The table lists change in volume per atom and substitution energy for 7 point defects in crystals that contain silver, calculated with r2SCAN in VASP.

| crystal | crystal structure | defect | change in volume (%) | substitution energy (eV) |
|---|---|---|---|---|
| Ag2O | CdI2 type | Cd-doped, cell of 27 atoms | 0.70 | -1.585 |
| ZrAg5 | P4/mmm | Cd-doped, cell of 24 atoms | 0.63 | -0.177 |
| Ag | fcc | Al-doped, cell of 27 atoms | -0.35 | -0.068 |
| BaAg2SnS4 | I222 | Fe-doped, cell of 32 atoms | -2.93 | 0.621 |
| ScAg | CsCl type | Ti-doped, cell of 32 atoms | -0.83 | 1.190 |
| TaAgS3 | Cmcm | Mo-doped, cell of 30 atoms | -0.85 | 2.094 |
| SrAg2 | Imma | Zr-doped, cell of 24 atoms | -3.12 | 2.200 |

The largest change in volume per atom belongs to Cd-doped Ag2O (0.70 %), the smallest to Zr-doped SrAg2 (-3.12 %). As a rule, where the substitution energy is higher, the change in volume per atom is smaller. Compare Ti-doped ScAg with Fe-doped BaAg2SnS4: the substitution energy of Ti-doped ScAg is higher at 1.190 eV (against 0.621 eV), but its change in volume per atom of -0.83 % is larger than the -2.93 % of Fe-doped BaAg2SnS4. These are neutral defects. Their energies count atoms as exchanged with the pure elements.